Distance to the site's neighbours and change in volume per atom of point defects in crystals that contain hafnium

This entry collects distance to the site's neighbours and change in volume per atom for 9 point defects in crystals that contain hafnium. None of the values is measured: I calculated all of them in VASP with PBE+D3(BJ).

```
crystal      crystal structure                                                              defect  mean distance to neighbours (Å)  change in volume (%)
HfSe2                CdI2 type                                                             12.5% P                            2.548                -3.550
HfS2                 CdI2 type  Lu-doped, +3% biaxial strain in the (0001) plane, cell of 27 atoms                            2.656                -1.750
ZrHf2Se6                 P-3m1                                                             4.17% P                            2.556                -1.164
HfTeS                     P3m1                                          Sb-doped, cell of 27 atoms                            2.939                -0.633
Zr2Hf2Se5S3               P3m1                                                            6.67% Cl                            2.689                -0.530
HfSeS                     P2/m   Zr-doped, −3% biaxial strain in the (100) plane, cell of 24 atoms                            2.578                -0.039
HfMoS4                   P-6m2                                                            2.78% Bi                            2.890                 0.708
ZrHf3Se5S3                P3m1                                          Bi-doped, cell of 36 atoms                            2.814                 1.802
HfSn2SeS5                 P3m1                                                              20% Sb                            3.036                 3.371
```

Where one crystal has a larger change in volume per atom than another, its distance to the site's neighbours is usually larger too. The distance to the site's neighbours of Zr-doped HfSeS is smaller than that of Sb-doped HfTeS (2.578 Å against 2.939 Å), even though Zr-doped HfSeS has the larger change in volume per atom (-0.039 % against -0.633 %). Of the crystals listed, HfSn2SeS5 with 20% Sb has the largest distance to the site's neighbours, 3.036 Å, and HfSe2 with 12.5% P the smallest, 2.548 Å.